## Computed maximum gap near the Fermi level and maximum atomic spin moment across point defects in crystals that contain aluminium

For 8 point defects in crystals that contain aluminium, the maximum gap near the Fermi level and maximum atomic spin moment were calculated with revPBE using GPAW 26.7.0, and the results are given below. The crystal structures were relaxed beforehand with a different method, PBE.

| crystal | crystal structure | defect | max. gap near the Fermi level (eV) | max. spin moment of an atom (μB) |
|---|---|---|---|---|
| Al2AsP | P-4m2 | As vacancy, cell of 31 atoms | 0.38 | 0.041 |
| Al4AsP3 | Amm2 | As vacancy, −1% biaxial strain in the (001) plane, cell of 31 atoms | 0.77 | 0.070 |
| AlInP2 | P-4m2 | Pb-doped, cell of 32 atoms | 0.66 | 0.096 |
| AlGaIn2O6 | R3 | Hg-doped, cell of 40 atoms | 0.95 | 0.164 |
| AlGaO3 | R3c | Pb-doped, cell of 40 atoms | 1.72 | 0.216 |
| Al4GaP5 | I-4 | Al vacancy, cell of 29 atoms | 1.28 | 0.219 |
| MgAlGaO4 | Imma | Ga vacancy, cell of 27 atoms | 3.47 | 0.267 |
| Al3GaO6 | R3 | Ga vacancy, cell of 39 atoms | 4.32 | 0.302 |

The largest maximum atomic spin moment in the table belongs to the Ga vacancy in Al3GaO6 (0.302 μB), the smallest to the As vacancy in Al2AsP (0.041 μB). As a tendency, the maximum gap near the Fermi level grows with the maximum atomic spin moment across these crystals.

Pb-doped AlInP2 has a larger maximum atomic spin moment than the As vacancy in Al4AsP3 (0.096 μB against 0.070 μB), yet its maximum gap near the Fermi level is smaller: 0.66 eV against 0.77 eV. Averaged over the 5 crystals that contain gallium, the maximum atomic spin moment is 0.234 μB, compared with 0.069 μB for the rest.